# Calculated density and volume per atom of crystals of space group P6/mmm

The following table gathers calculated density and volume per atom for 8 crystals of space group P6/mmm. The calculations were performed in the unnamed code at the PBE level. Unlike the other columns, the mean atomic mass is fixed by the formula alone and was not calculated.

```
crystal  density (g/cm³)  mean atomic mass (u)  volume per atom (Å³)
BAs5                3.66                    64                  29.2
B6As                2.42                    20                  13.7
Pt2Te              15.14                   173                  18.9
AgB                 6.71                    59                  14.7
Ti3B4               3.57                    27                  12.4
Al3Cl               2.32                    29                  20.8
BeB                 1.95                    10                   8.4
CsMn2               4.14                    81                  32.4
```

The density and the mean atomic mass broadly rise together: where the one is higher, the other is usually higher as well. Compare B6As with Al3Cl. With 2.42 g/cm³ against 2.32 g/cm³, B6As has a higher density, yet its mean atomic mass of 20 u is lower than the 29 u of Al3Cl. Al3Cl has the heavier atoms, yet it is the less dense of the two. The explanation lies in the room they occupy: the volume per atom is 20.8 Å³ for Al3Cl, against 13.7 Å³ for B6As. No crystal in the table exceeds Pt2Te in density (15.14 g/cm³), and none falls below BeB (1.95 g/cm³).